Maximum zone-centre phonon frequency without LO shift, density and minimum optical phonon frequency in a set of crystals of space group Fmm2

For 6 crystals of space group Fmm2, the maximum zone-centre phonon frequency without LO shift, density and minimum optical phonon frequency were obtained from PBE calculations carried out with VASP, and the results are collected in the following table.

```
crystal      max. phonon at Γ, no LO shift (cm⁻¹)  density (g/cm³)  min. optical phonon at Γ (cm⁻¹)
Zn2Pb2TeSe3                                183.89              5.8                             35.9
Mg2Zn2TeSe3                                285.14              4.2                             63.7
Al3GaSb2As2                                337.62              4.2                             72.0
Al3SbAs2P2                                 422.50              3.5                             50.4
Si3Sn                                      465.69              3.3                             94.4
Si2SnC                                     667.71              4.1                            138.0
```

As a rule, those crystals whose maximum zone-centre phonon frequency without LO shift is higher have a density that is lower. Not every pair follows the trend. Si2SnC, whose maximum zone-centre phonon frequency without LO shift is higher than that of Al3SbAs2P2 (667.71 cm⁻¹ versus 422.50 cm⁻¹), has a density of 4.1 g/cm³, which is higher than the 3.5 g/cm³ found for Al3SbAs2P2.

Calculations of this kind do not show whether all of these crystals can be made, and some of them exist only on paper.